For 17 crystals of two elements, the formation energy, density, maximum zone-centre phonon frequency without LO shift and volume per atom were calculated with SevenNet-l3i5 using SevenNet 0.13.0, and the results are collected in the table below.

```
crystal,formation energy (eV/atom),density (g/cm³),"max. phonon at Γ, no LO shift (cm⁻¹)",volume per atom (Å³)
PbSe (rock salt),-0.5711,7.90,44.20,30.08
VPb3 (Pm-3n),0.4580,10.31,135.79,27.08
Ta2S5 (Cmmm),-0.6752,4.93,375.83,25.14
GaHg2 (P-62m),0.0665,10.47,75.04,24.90
ZrHf (CsCl type),0.0871,9.89,108.48,22.65
SiGe (zinc blende),0.0235,3.82,337.33,21.87
Mg2Pt (P6_222),-0.6729,7.05,260.68,19.13
Ti3Al (P6_3/mmc),-0.3255,4.25,304.14,16.67
TaW5 (Cmmm),-0.0799,18.57,191.09,16.39
Re7Mo3 (P3m1),0.1160,17.04,210.87,15.51
Al4Co (R-3m),-0.1409,3.70,365.59,14.98
Cu3Ag2 (R-3m),0.0896,9.34,247.01,14.45
Fe3Pd2 (P4/mmm),-0.1091,9.36,352.67,13.49
VSi2 (Fddd),-0.5023,4.65,445.68,12.74
Si7C5 (P3m1),0.4012,3.03,896.66,11.74
Si5C7 (Cm),0.3956,2.85,1333.96,10.89
Fe5B2 (C2/c),-0.3069,7.42,638.77,9.61
```

As the density becomes higher, the maximum zone-centre phonon frequency without LO shift mostly becomes lower, with some exceptions. Re7Mo3 and PbSe go against this tendency. The density is higher for Re7Mo3 (17.04 g/cm³) than for PbSe (7.90 g/cm³), whereas the maximum zone-centre phonon frequency without LO shift of Re7Mo3, 210.87 cm⁻¹, is higher than that of PbSe, 44.20 cm⁻¹. Of the crystals in the table, TaW5 has the highest density (18.57 g/cm³) and Si5C7 the lowest density (2.85 g/cm³).